Tabulated transverse speed of sound, shear modulus, bulk modulus and density of crystals of four elements

For 12 crystals of four elements, the transverse speed of sound, shear modulus, bulk modulus and density were calculated with SevenNet-0 in SevenNet 0.13.0. The results are given in the following table.

\begin{tabular}{lrrrrr}
\hline
crystal & structure & transverse speed of sound (km/s) & shear modulus (GPa) & bulk modulus (GPa) & density (g/cm³) \\
\hline
LaFe2BiO6 & R3 & 2.70 & 52.8 & 98.80 & 7.26 \\
GaInAsN & I2\_12\_12\_1 & 1.77 & 18.2 & 62.06 & 5.80 \\
NaLaTi2O6 & P4/mmm & 4.13 & 83.5 & 173.11 & 4.91 \\
Mg3CdTe2S2 & Cmm2 & 1.94 & 13.7 & 40.81 & 3.64 \\
TaNb5C3N3 & P31m & 3.30 & 97.4 & 286.82 & 8.92 \\
Al2In3BP6 & Cm & 2.63 & 26.5 & 72.60 & 3.83 \\
LaLuCu2O4 & C2/m & 1.97 & 24.7 & 102.90 & 6.37 \\
Al2Ga4Sb3P3 & P-4m2 & 2.17 & 20.8 & 57.29 & 4.41 \\
MgZnSeS & P3m1 & 2.44 & 21.2 & 53.85 & 3.57 \\
TiNbCN & P3m1 & 4.25 & 115.9 & 257.70 & 6.41 \\
Mg4Te2SeS & Pm & 2.18 & 15.6 & 39.54 & 3.28 \\
CdCu2SiO4 & Pmn2\_1 & 2.07 & 23.8 & 96.52 & 5.53 \\
\hline
\end{tabular}

A tendency is apparent: where the bulk modulus is higher, the density is usually higher as well. This does not hold for NaLaTi2O6 and LaFe2BiO6. The bulk modulus is 173.11 GPa for NaLaTi2O6 and 98.80 GPa for LaFe2BiO6, whereas the density is 4.91 g/cm³ for NaLaTi2O6 and 7.26 g/cm³ for LaFe2BiO6, so that the density of NaLaTi2O6 is lower. The highest density in the table belongs to TaNb5C3N3 (8.92 g/cm³). The lowest belongs to Mg4Te2SeS (3.28 g/cm³).